Each row is one of 10 films that contain manganese. The columns hold net spin moment per atom and density of states near the Fermi level. The values come from PBE calculations run in SIESTA 5.4.2. The input structures had been relaxed with PBEsol.

```json
[
  {"crystal": "NaMnH4(010)", "crystal structure": "Cmmm", "film": "13.5 Å", "net moment per atom (μB)": 0.48, "DOS within 0.2 eV of the Fermi level (states/eV per atom)": 0.208},
  {"crystal": "MnAlAu2(110)", "crystal structure": "Heusler", "film": "8.9 Å", "net moment per atom (μB)": 1.02, "DOS within 0.2 eV of the Fermi level (states/eV per atom)": 0.435},
  {"crystal": "MnAu2(110)", "crystal structure": "I4/mmm", "film": "11.8 Å", "net moment per atom (μB)": 1.39, "DOS within 0.2 eV of the Fermi level (states/eV per atom)": 0.436},
  {"crystal": "MnZn(110)", "crystal structure": "CsCl type", "film": "10.4 Å", "net moment per atom (μB)": 1.58, "DOS within 0.2 eV of the Fermi level (states/eV per atom)": 0.736},
  {"crystal": "Mn2CoO3(001)", "crystal structure": "Immm", "film": "8.9 Å", "net moment per atom (μB)": 1.97, "DOS within 0.2 eV of the Fermi level (states/eV per atom)": 0.756},
  {"crystal": "Mn2ZnAl(110)", "crystal structure": "P4/mmm", "film": "7.7 Å", "net moment per atom (μB)": 1.39, "DOS within 0.2 eV of the Fermi level (states/eV per atom)": 0.847},
  {"crystal": "MnFe2Ni3(001)", "crystal structure": "P2/m", "film": "18.2 Å", "net moment per atom (μB)": 1.64, "DOS within 0.2 eV of the Fermi level (states/eV per atom)": 0.893},
  {"crystal": "Mn2AuIr(110)", "crystal structure": "P4/mmm", "film": "7.9 Å", "net moment per atom (μB)": 2.02, "DOS within 0.2 eV of the Fermi level (states/eV per atom)": 0.988},
  {"crystal": "MnFe2(001)", "crystal structure": "Fmmm", "film": "11.9 Å", "net moment per atom (μB)": 1.77, "DOS within 0.2 eV of the Fermi level (states/eV per atom)": 1.174},
  {"crystal": "Mn3Sn(0001)", "crystal structure": "P6_3/mmc", "film": "4.2 Å", "net moment per atom (μB)": 2.18, "DOS within 0.2 eV of the Fermi level (states/eV per atom)": 1.263}
]
```

The densities of states near the Fermi level mostly follow the net spin moments per atom. A crystal with a larger net spin moment per atom usually has a higher density of states near the Fermi level. Compare Mn2CoO3(001) with MnFe2Ni3(001). The net spin moment per atom of Mn2CoO3(001), 1.97 μB, is larger than the 1.64 μB of MnFe2Ni3(001). The density of states near the Fermi level of Mn2CoO3(001), 0.756 states/eV per atom, is lower than the 0.893 states/eV per atom of MnFe2Ni3(001). This goes against the tendency. The net spin moment per atom ranges from 0.48 μB for NaMnH4(010) to 2.18 μB for Mn3Sn(0001).